The values of densities of states near the Fermi level shown here for 12 crystals of space group I4/mmm come from PBEsol calculations carried out in Quantum ESPRESSO 7.5. Structures were not relaxed in these runs but taken from a prior relaxation with PBE. The mean atomic mass is not a calculated result. It follows directly from the chemical formula.

```
crystal   DOS within 0.2 eV of the Fermi level (states/eV per atom)  mean atomic mass (u)
Al3Ni                                                          0.50                  34.9
Li2AuF3                                                        0.12                  44.6
Zr2TiN3                                                        0.37                  45.4
Zr2VN3                                                         0.55                  45.9
TiNb2N3                                                        0.47                  45.9
AlCo2Cu2                                                       1.08                  54.4
NiCu3                                                          0.48                  62.3
TiGe2                                                          0.92                  64.4
LaRu2P2                                                        0.53                  80.6
Pd2Pt                                                          2.09                 136.0
SrMnPb2                                                        0.78                 139.2
Pd2Pt3                                                         1.99                 159.6
```

The density of states near the Fermi level ranges from 0.12 states/eV per atom for Li2AuF3 up to 2.09 states/eV per atom for Pd2Pt. Crystals with a higher mean atomic mass mostly show a higher density of states near the Fermi level as well, with some exceptions.

This does not hold for LaRu2P2 and AlCo2Cu2. The mean atomic mass of LaRu2P2 is higher (80.6 u against 54.4 u), but its density of states near the Fermi level of 0.53 states/eV per atom is lower than the 1.08 states/eV per atom of AlCo2Cu2. NiCu3 and Zr2VN3 go against the tendency as well. With 62.3 u, NiCu3 has the higher mean atomic mass (the figure for Zr2VN3 is 45.9 u), but at 0.48 states/eV per atom its density of states near the Fermi level is lower than that of Zr2VN3, 0.55 states/eV per atom.